I have now computed formation energy, minimum direct gap, effective hole mass and volume per atom for 6 crystals that contain lithium with r2SCAN, running VASP, and the results are collected in the following table.

```
crystal            formation energy (eV/atom)  minimum direct gap (eV)  hole mass (mₑ)  volume per atom (Å³)
Li2TaBiO6 (R3)                          -2.16                      2.2             2.1                 11.01
LiScPb2O6 (P-31m)                       -1.80                      2.0             1.3                 12.71
Li6NCl3 (P-3m1)                         -1.46                      2.8             1.2                 14.02
Li4CdP2 (R-3m)                          -0.64                      1.7             0.7                 18.99
LiBrO3 (R3m)                            -0.62                      4.2             1.1                 16.15
LiInC (P6_3/mmc)                         0.59                      0.4             0.1                 15.19
```

The effective hole mass ranges from 0.1 mₑ for LiInC to 2.1 mₑ for Li2TaBiO6. On the whole, a lower formation energy is mostly found in the crystals whose effective hole mass is larger. I note an exception in LiBrO3 compared with Li4CdP2: its effective hole mass is larger (1.1 mₑ versus 0.7 mₑ), while its formation energy is higher (-0.62 eV/atom versus -0.64 eV/atom). Among the crystals that contain oxygen, 3 in all, the effective hole mass averages 1.5 mₑ, against 0.7 mₑ for the others.